The surface energy and mean nearest-neighbour distance of films that contain tin

Calculations with PET-OMAD-S in UPET give the surface energy and mean nearest-neighbour distance of the 9 films that contain tin listed in the table below.

```
crystal         crystal structure    film  surface energy (J/m²)  mean nearest-neighbour distance (Å)
Y2Al3SiSn(010)                 Cm   4.1 Å                    1.1                                2.701
SnGeSiC(11-20)               P3m1   7.4 Å                    1.0                                2.048
SnP(100)                     I4mm   7.7 Å                    0.8                                2.608
InAgSn(010)                  Amm2   3.5 Å                    0.6                                2.782
SnPbTe2(110)               P4/mmm  16.2 Å                    0.2                                3.076
HfSn2(0001)                P6_222   5.1 Å                    1.2                                2.860
SnPbSe2(11-20)               R-3m   6.5 Å                    0.6                                2.891
PtSn4(001)                   Ccce  12.8 Å                    0.8                                2.698
SnSiO4(100)                   I-4   7.9 Å                    0.4                                1.683
```

In this set of crystals, knowing the mean nearest-neighbour distance tells us little about the surface energy. The two show no clear connection.